Density, volume per atom and minimum direct gap of crystals that contain hafnium

The density, volume per atom and minimum direct gap given here for 9 crystals that contain hafnium are results of revTPSS calculations carried out with VASP. The mean atomic mass column follows directly from the formula, not from the calculations.

```
crystal,structure,density (g/cm³),volume per atom (Å³),minimum direct gap (eV),mean atomic mass (u)
Cs2HfI6,Fm-3m,4.83,46.1,2.293,134
ZrHfSi2O8,I-4,6.39,9.8,4.588,38
CaHfO3,cubic perovskite,6.49,13.6,4.138,53
ZrHfO4,Cmmm,7.24,12.8,3.739,56
ZrHf2TiO8,I-42m,7.90,10.9,3.559,52
ZrHfO4,R-3m,8.48,10.9,3.669,56
HfGeO4,R-3m,8.70,10.0,2.142,53
HfO2,P4_2/mnm,9.29,12.5,4.023,70
HfO2,Pca2_1,10.54,11.1,4.640,70
```

A volume per atom of 46.1 Å³ is calculated for Cs2HfI6, the largest value in the table. The smallest, 9.8 Å³, belongs to ZrHfSi2O8. Where the mean atomic mass is higher, the volume per atom is usually larger too. An exception is HfO2 (Pca2_1): its mean atomic mass is higher than that of CaHfO3 (70 u against 53 u), yet its volume per atom is smaller (11.1 Å³ against 13.6 Å³).